Given below are maximum zone-centre phonon frequency without LO shift and mean nearest-neighbour distance of 12 crystals of space group P4/mmm, as calculated with rigid-ion Morse using LAMMPS.

| crystal | max. phonon at Γ, no LO shift (cm⁻¹) | mean nearest-neighbour distance (Å) |
|---|---|---|
| CaTi2ZnO6 | 771.6 | 2.0729 |
| BaSr2Zr3O9 | 879.3 | 2.2551 |
| ZrGeO4 | 957.7 | 2.1263 |
| MgTiAl2O6 | 871.7 | 1.9666 |
| Sr3ZrTi2O9 | 1021.1 | 2.1367 |
| Ba2CaTi3O9 | 770.0 | 2.1221 |
| SrZnSn2O6 | 791.5 | 2.1798 |
| SrTiAl2O6 | 857.6 | 2.0028 |
| Ba3Ti2SnO9 | 704.9 | 2.1680 |
| CaZrAl2O6 | 893.2 | 1.9711 |
| SrCaGe2O6 | 788.8 | 2.0405 |
| Mg2TiGeO6 | 824.6 | 2.0083 |

The mean nearest-neighbour distance and the maximum zone-centre phonon frequency without LO shift appear unrelated here. The highest maximum zone-centre phonon frequency without LO shift is found for Sr3ZrTi2O9 (1021.1 cm⁻¹), the lowest for Ba3Ti2SnO9 (704.9 cm⁻¹). The mean maximum zone-centre phonon frequency without LO shift is 937.8 cm⁻¹ for the 4 crystals that contain zirconium and 797.6 cm⁻¹ for all others.

These calculations do not establish that every crystal listed can be made. Some of them exist only on paper.